### Calculated ionisation energy and electron affinity of films that contain germanium

For 6 films that contain germanium, the ionisation energy and electron affinity given below were calculated at the PBE+D3 level using SIESTA. All calculations start from geometries previously relaxed with PBE.

| crystal | crystal structure | film | ionisation energy (eV) | electron affinity (eV) |
|---|---|---|---|---|
| NaGeN(11-20) | P6_3mc | 7.8 Å | 2.8 | 2.0 |
| ZnGeN2(100) | Pna2_1 | 5.5 Å | 5.4 | 3.8 |
| ZnGeP2(110) | I-42d | 3.9 Å | 5.7 | 4.3 |
| Ge3N4(0001) | P6_3/m | 4.7 Å | 5.9 | 5.6 |
| GeSnO4(110) | I4_1md | 4.7 Å | 8.1 | 6.1 |
| SiGeO4(110) | C222_1 | 10.1 Å | 8.3 | 4.5 |

In terms of ionisation energy, SiGeO4(110) (8.3 eV) and NaGeN(11-20) (2.8 eV) mark the two ends of the range. As a rule, though not without exception, the crystals with a higher ionisation energy also show a larger electron affinity. SiGeO4(110) and Ge3N4(0001) run against this tendency. The ionisation energy of SiGeO4(110) is higher (8.3 eV against 5.9 eV), yet its electron affinity is smaller (4.5 eV against 5.6 eV). For the 3 crystals that contain nitrogen, the ionisation energy averages 4.7 eV. The remaining crystals average 7.4 eV.